We run GPAW with r2SCAN on 10 films that contain cobalt and report their calculated work function and density of states near the Fermi level in the table. The crystal structures stem from an earlier PBEsol relaxation.

| crystal | crystal structure | film | work function (eV) | DOS within 0.2 eV of the Fermi level (states/eV per atom) |
|---|---|---|---|---|
| TiCo(110) | – | 8 Å, Ti at the surface | 4.2 | 0.8 |
| CoSn(10-10) | P6/mmm | 16.6 Å | 4.3 | 0.6 |
| Ta3Co2Mo(110) | Fmm2 | 8.5 Å | 4.4 | 1.0 |
| TaAlCo2(110) | P4/mmm | 5.9 Å | 4.6 | 0.7 |
| CoPdGe2(100) | Pmn2_1 | 5.1 Å | 4.6 | 0.6 |
| TiAlCoRh(110) | P4mm | 6.4 Å | 4.8 | 0.5 |
| VCo2NiSi2(010) | P2_1/m | 7.1 Å | 4.9 | 0.7 |
| Co2P(001) | Pnma | 13.1 Å | 4.9 | 1.1 |
| Ta2Co9Mo(0001) | R-3m | 12.3 Å | 5.0 | 1.1 |
| CoReB(100) | Pnma | 5.6 Å | 5.3 | 0.7 |

The 3 crystals that contain tantalum have a mean density of states near the Fermi level of 0.9 states/eV per atom, the others one of 0.7 states/eV per atom. The density of states near the Fermi level does not follow the work function in any clear way here.